Crystals of space group R32: band gaps

Calculated band gaps are tabulated for 9 crystals of space group R32. Calculations were done with HSE06 in VASP 6.6.1. Relaxation of the structures was done earlier, with PBEsol, a different method. Mean atomic masses are taken from the formulas, not from the calculations.

| crystal | mean atomic mass (u) | band gap (eV) |
|---|---|---|
| YSc3B4O12 | 22.95 | 6.664 |
| AlGaO3 | 28.94 | 5.926 |
| YAlO3 | 32.78 | 5.939 |
| BaTiAl2O6 | 33.52 | 2.776 |
| YScO3 | 36.37 | 6.232 |
| CdTiO3 | 41.65 | 3.424 |
| Ta2CuAgO6 | 62.93 | 2.096 |
| LaRu2BiO6 | 64.60 | 0.000 |
| TaNb2N3 | 68.13 | 0.000 |

- A tendency is seen: as the mean atomic mass rises, the band gap mostly falls.
- Compare YScO3 (mean atomic mass 36.37 u, band gap 6.232 eV) with AlGaO3 (mean atomic mass 28.94 u, band gap 5.926 eV). YScO3 has the higher mean atomic mass, yet the larger band gap.
- A mean band gap of 6.278 eV is found for the 3 crystals that contain yttrium, against 2.370 eV for the rest.